### Calculated maximum shift of a host atom and outward shift of the neighbours of magnesium vacancies

This table gives the maximum shift of a host atom and outward shift of the neighbours of 11 magnesium vacancies. The values come from PBE calculations run in VASP 6.6.1.

```
crystal	crystal structure	defect	max. shift of a host atom (Å)	mean outward shift of neighbours (Å)
MgSiP2	I-42d	Mg vacancy, cell of 31 atoms	0.1	-0.053
MgCl2	P4_2/mnm	Mg vacancy, −1% biaxial strain in the (001) plane, cell of 23 atoms	0.1	0.065
Mg7ZnO8	P2/m	Mg vacancy (site 2 of 5), cell of 31 atoms	0.1	0.120
MgZn2CdSe4	P-42m	Mg vacancy, cell of 31 atoms	0.2	-0.133
MgF2	P4_2/mnm	Mg vacancy, −1.6% biaxial strain in the (001) plane, cell of 23 atoms	0.2	0.154
MgCu2	cubic Laves	Mg vacancy, cell of 23 atoms	0.2	-0.015
MgZnO2	R3m	Mg vacancy, cell of 27 atoms	0.3	0.244
MgRuN2	R3m	Mg vacancy, cell of 27 atoms	0.3	0.042
Mg14ZnAl	Amm2	Mg vacancy (site 3 of 7), cell of 31 atoms	0.3	-0.037
Mg2AsI	R3m	Mg vacancy (4-fold site), cell of 27 atoms	0.3	0.340
Mg14SiBi	Amm2	Mg vacancy (site 5 of 7), cell of 31 atoms	0.7	-0.046
```

The largest value of the outward shift of the neighbours is 0.340 Å, for the Mg vacancy in Mg2AsI. The smallest is -0.133 Å, for the Mg vacancy in MgZn2CdSe4. No clear link between the maximum shift of a host atom and the outward shift of the neighbours appears in these data.